Films that contain aluminium: computed electron affinity, band gap and ionisation energy

Listed here are the electron affinity, band gap and ionisation energy of 13 films that contain aluminium. All values were obtained from revPBE calculations run in SIESTA. All structures were relaxed with PBEsol before these calculations were carried out.

| crystal | crystal structure | film | electron affinity (eV) | band gap (eV) | ionisation energy (eV) |
|---|---|---|---|---|---|
| Y3AlO6(010) | Cm | 5.2 Å | 1.3 | 3.044 | 4.369 |
| ScAlN2(11-20) | P3m1 | 10.0 Å | 1.5 | 2.407 | 3.890 |
| ScZnAlO4(11-20) | R3m | 8.0 Å | 2.2 | 3.369 | 5.612 |
| YSc2AlN4(010) | Cm | 7.9 Å | 2.3 | 0.473 | 2.780 |
| GaAl3N4(11-20) | P3m1 | 7.8 Å | 2.9 | 2.560 | 5.471 |
| Sc3AlIn2N6(100) | C2/m | 9.5 Å | 3.1 | 0.515 | 3.620 |
| Al3Ga10C2(0001) | – | 12 Å, Al at the surface | 3.1 | 0.151 | 3.285 |
| ScAlInN3(11-20) | P3m1 | 9.4 Å | 3.4 | 0.446 | 3.858 |
| GaAlN2(11-20) | P3m1 | 4.7 Å | 3.5 | 1.725 | 5.256 |
| AlAs(10-10) | wurtzite | 6.9 Å | 3.6 | 1.649 | 5.234 |
| VAlC2(11-20) | P6_3mc | 6.6 Å | 3.7 | 0.536 | 4.248 |
| AlGaInAs3(010) | Cm | 8.2 Å | 3.7 | 1.208 | 4.934 |
| Al2GaIn3As3P3(010) | Cm | 6.1 Å | 4.5 | 0.517 | 5.050 |

The lowest ionisation energy is obtained for YSc2AlN4(010) (2.780 eV) and the highest ionisation energy for ScZnAlO4(11-20) (5.612 eV). On the whole, band gap increases along with ionisation energy: where the ionisation energy is higher, the band gap is usually larger too. Exceptions exist, such as Al2GaIn3As3P3(010) compared with ScAlN2(11-20). The ionisation energy of Al2GaIn3As3P3(010) (5.050 eV) is higher than that of ScAlN2(11-20) (3.890 eV), but its band gap (0.517 eV) is smaller than 2.407 eV. A pair with nearly identical ionisation energy is ScAlN2(11-20) and ScAlInN3(11-20), at 3.890 eV and 3.858 eV. Their values of band gap, 2.407 eV and 0.446 eV, are quite different.